## Phonon-limited resistivity at 300 K, electron mean free path at 300 K, electron–phonon coupling constant and formation energy of crystals that contain silver

This entry gives phonon-limited resistivity at 300 K, electron mean free path at 300 K, electron–phonon coupling constant and formation energy for 6 crystals that contain silver. The values come from r2SCAN calculations in the unnamed plane-wave code.

<table>
<tr><th>crystal</th><th>structure</th><th>resistivity from phonons at 300 K (μΩ cm)</th><th>electron mean free path at 300 K (nm)</th><th>electron–phonon coupling λ</th><th>formation energy (eV/atom)</th></tr>
<tr><td>AgAu</td><td>P3m1</td><td>2.96</td><td>32.0</td><td>0.2</td><td>-0.04</td></tr>
<tr><td>AgPd</td><td>WC type</td><td>3.52</td><td>34.5</td><td>0.1</td><td>-0.07</td></tr>
<tr><td>AlAg5</td><td>P-62m</td><td>4.71</td><td>23.8</td><td>0.2</td><td>-0.03</td></tr>
<tr><td>Al5Ag</td><td>Pmmm</td><td>5.30</td><td>15.0</td><td>0.5</td><td>0.02</td></tr>
<tr><td>Al3Ag</td><td>P-3m1</td><td>5.34</td><td>15.4</td><td>0.4</td><td>0.01</td></tr>
<tr><td>Al3Ag</td><td>I4/mmm</td><td>5.96</td><td>11.9</td><td>0.5</td><td>0.06</td></tr>
</table>

Ranking by electron mean free path at 300 K gives the ranking by formation energy turned upside down.